We calculated the maximum gap near the Fermi level and substitution energy of 9 point defects in crystals that contain aluminium with PBE in GPAW 26.7.0, and the results are listed below.

```
crystal     crystal structure                                                               defect  max. gap near the Fermi level (eV)  substitution energy (eV)
AlGaCdS4                   P2                                           Hg-doped, cell of 28 atoms                                2.13                       1.0
Al3SbAs2                I-4m2                                           Sn-doped, cell of 30 atoms                                0.85                       1.4
GaAlAs2                Pmn2_1                                           Si-doped, cell of 32 atoms                                0.69                       1.7
AlB2N3                   Imm2                                            O-doped, cell of 30 atoms                                2.96                       0.0
Al2AsP                   P3m1                                           Zn-doped, cell of 36 atoms                                1.62                       1.3
AlAs              zinc blende                                           Sb-doped, cell of 32 atoms                                1.32                       0.8
AlIn5P6                    Pm                                            S-doped, cell of 24 atoms                                0.55                       0.1
RbLaAl2As2                 Pm                                           Sb-doped, cell of 24 atoms                                0.30                       0.4
InAlN2                 Pmc2_1  Ge-doped, +0.8% biaxial strain in the (001) plane, cell of 32 atoms                                1.21                       0.7
```

No crystal here goes above the maximum gap near the Fermi level of O-doped AlB2N3, which is 2.96 eV, or below that of Sb-doped RbLaAl2As2, which is 0.30 eV. We looked for a connection between the substitution energy and the maximum gap near the Fermi level in these data, but there is no clear one.

All defects here are neutral. Their energies refer to atoms exchanged with the pure elements.